Results for crystals of space group C2/m that contain carbon: longitudinal speed of sound and density

Calculations with PET-OMat-S in UPET yield the longitudinal speed of sound and density of the 16 crystals of space group C2/m that contain carbon in the table.

```
crystal    longitudinal speed of sound (km/s)  density (g/cm³)
Ta4NbCrC4                               5.870            12.18
Hf3CN2                                  5.882            13.31
Hf2TaW2C5                               6.042            14.06
Al8Ge3C3                                6.130             3.42
ZrHf2C2N                                6.559            10.83
Ta3Nb2C5                                6.799            11.58
TaNb2C3                                 6.854             9.81
Ti2Ta3C5                                7.046            10.69
TaNbVC3                                 7.506             9.43
Zr2TaMoC4                               7.526             8.93
TiNb4CN4                                7.667             7.43
Nb5C2N3                                 7.712             7.81
Zr3CN2                                  7.894             6.98
Ti4CN3                                  9.712             5.22
Ti3CN2                                  9.742             5.18
SiC                                    11.185             3.02
```

The density and the longitudinal speed of sound tend to move in opposite directions across the table. The tendency does not hold for Zr2TaMoC4 and Al8Ge3C3: the density of Zr2TaMoC4 is higher (8.93 g/cm³ against 3.42 g/cm³), but its longitudinal speed of sound, 7.526 km/s, is higher than that of Al8Ge3C3, 6.130 km/s. The density increases at each step of the series Ti3CN2 5.18 g/cm³, Zr3CN2 6.98 g/cm³, Hf3CN2 13.31 g/cm³, where a single element moves down its group.